Band gaps across crystals that contain scandium

Table of band gaps for 6 crystals that contain scandium. The calculations were done in GPAW 26.7.0 with MS2. The structures used here were relaxed with rev-vdW-DF2 first. Mean atomic mass is worked out from the formula, not computed in the runs.

| crystal | structure | band gap (eV) | mean atomic mass (u) |
|---|---|---|---|
| ScInGe2Te5 | P3m1 | 0.00 | 104.8 |
| Sc2Ge2Te5 | P-3m1 | 0.68 | 97.0 |
| Sc4GeTe7 | P-3m1 | 0.56 | 95.5 |
| ScGe2SbSe5 | P3m1 | 0.63 | 78.5 |
| ScGe2SbS5 | P3m1 | 0.81 | 52.5 |
| Sc2Ge2S5 | P-3m1 | 1.07 | 43.9 |

There is a general tendency for a higher mean atomic mass to come with a smaller band gap. Compare Sc2Ge2Te5 with Sc4GeTe7: mean atomic mass is 97.0 u and 95.5 u, band gap is 0.68 eV and 0.56 eV. So Sc2Ge2Te5 has the higher mean atomic mass but the larger band gap.

Mean band gap: 0.41 eV for the 3 crystals that contain tellurium, 0.84 eV for all others. Of all crystals in the table, Sc2Ge2S5 has the largest band gap (1.07 eV) and ScInGe2Te5 the smallest band gap (0.00 eV). Calculations of this kind don't show whether all of these crystals can be made, and some exist only on paper.